Outward shift of the neighbours, defect formation energy and maximum shift of a host atom of point defects in crystals that contain iron

The values of outward shift of the neighbours, defect formation energy and maximum shift of a host atom in this table are calculated, not measured. They come from PET-OMat-S runs in UPET for 9 point defects in crystals that contain iron.

```json
[
  {"crystal": "Fe4CoNi2Pd", "crystal structure": "Amm2", "defect": "Pd vacancy, cell of 31 atoms", "mean outward shift of neighbours (Å)": -0.086, "defect formation energy (eV)": 1.6, "max. shift of a host atom (Å)": 0.22},
  {"crystal": "LaFe4Sb12", "crystal structure": "Im-3", "defect": "Fe-on-Sb antisite, cell of 34 atoms", "mean outward shift of neighbours (Å)": -0.071, "defect formation energy (eV)": 2.4, "max. shift of a host atom (Å)": 0.21},
  {"crystal": "Fe6NiPt", "crystal structure": "Fm-3m", "defect": "Fe-on-Pt antisite, cell of 32 atoms", "mean outward shift of neighbours (Å)": -0.043, "defect formation energy (eV)": 0.9, "max. shift of a host atom (Å)": 0.04},
  {"crystal": "HfFe2", "crystal structure": "cubic Laves", "defect": "Fe-on-Hf antisite, cell of 24 atoms", "mean outward shift of neighbours (Å)": -0.036, "defect formation energy (eV)": 1.6, "max. shift of a host atom (Å)": 0.14},
  {"crystal": "FePd3", "crystal structure": "Cu3Au type", "defect": "Fe-on-Pd antisite, cell of 32 atoms", "mean outward shift of neighbours (Å)": -0.035, "defect formation energy (eV)": 0.6, "max. shift of a host atom (Å)": 0.05},
  {"crystal": "FeCo4Ni3", "crystal structure": "P-4m2", "defect": "Fe-on-Ni antisite (next to 4 Co, 4 Fe and 4 Ni), cell of 32 atoms", "mean outward shift of neighbours (Å)": 0.008, "defect formation energy (eV)": 0.2, "max. shift of a host atom (Å)": 0.02},
  {"crystal": "FeCo2Ge", "crystal structure": "Heusler", "defect": "Co-on-Ge antisite, cell of 32 atoms", "mean outward shift of neighbours (Å)": 0.024, "defect formation energy (eV)": 0.7, "max. shift of a host atom (Å)": 0.07},
  {"crystal": "Nb2FePtSn2", "crystal structure": "I-42d", "defect": "Nb-on-Fe antisite, cell of 24 atoms", "mean outward shift of neighbours (Å)": 0.114, "defect formation energy (eV)": 3.2, "max. shift of a host atom (Å)": 0.15},
  {"crystal": "SrFe2As2", "crystal structure": "I4/mmm", "defect": "As-on-Fe antisite, cell of 25 atoms", "mean outward shift of neighbours (Å)": 0.282, "defect formation energy (eV)": 1.9, "max. shift of a host atom (Å)": 0.29}
]
```

The defect formation energy ranges from 0.2 eV for the Fe-on-Ni antisite in FeCo4Ni3 to 3.2 eV for the Nb-on-Fe antisite in Nb2FePtSn2. In this table, the maximum shift of a host atom tends to be larger where the defect formation energy is higher.

The Nb-on-Fe antisite in Nb2FePtSn2 has a higher defect formation energy than the Pd vacancy in Fe4CoNi2Pd, at 3.2 eV against 1.6 eV. Yet its maximum shift of a host atom is smaller, at 0.15 Å against 0.22 Å. Averaged over the 3 crystals that contain cobalt, the defect formation energy is 0.8 eV. Averaged over all others, it is 1.8 eV.